The following table summarizes the formation energy and shear modulus of 12 crystals that contain indium, as calculated with SevenNet at the SevenNet-l3i5 level.

\begin{tabular}{lrr}
\hline
crystal & formation energy (eV/atom) & shear modulus (GPa) \\
\hline
In6SbAs3P2 (Pm) & -0.21 & 23.0 \\
NbMnInCo (F-43m) & -0.07 & 26.3 \\
InNiAg2Au (R3m) & 0.08 & 17.2 \\
YGa2InO6 (Cm) & -2.10 & 51.9 \\
Ti5In2CoN2 (I4/mmm) & -0.75 & 49.0 \\
NaMn2InS4 (I-42m) & -0.72 & 11.2 \\
In8NiCuAg2 (P422) & -0.05 & 10.6 \\
InN (zinc blende) & 0.06 & 46.2 \\
Sc3In2N5 (C2/m) & -1.03 & 93.4 \\
La2ScInO6 (C2/m) & -3.00 & 60.2 \\
AlInAg2O4 (P1) & -1.46 & 38.9 \\
Lu3Al4InO12 (R3) & -3.05 & 92.4 \\
\hline
\end{tabular}

The highest formation energy in the table is found for InNiAg2Au (0.08 eV/atom), and the lowest for Lu3Al4InO12 (−3.05 eV/atom). A higher formation energy is generally accompanied by a lower shear modulus, although the trend is not strict. Contrary to this tendency, InN has a higher formation energy than NaMn2InS4 (0.06 eV/atom against −0.72 eV/atom), while its shear modulus is higher (46.2 GPa against 11.2 GPa).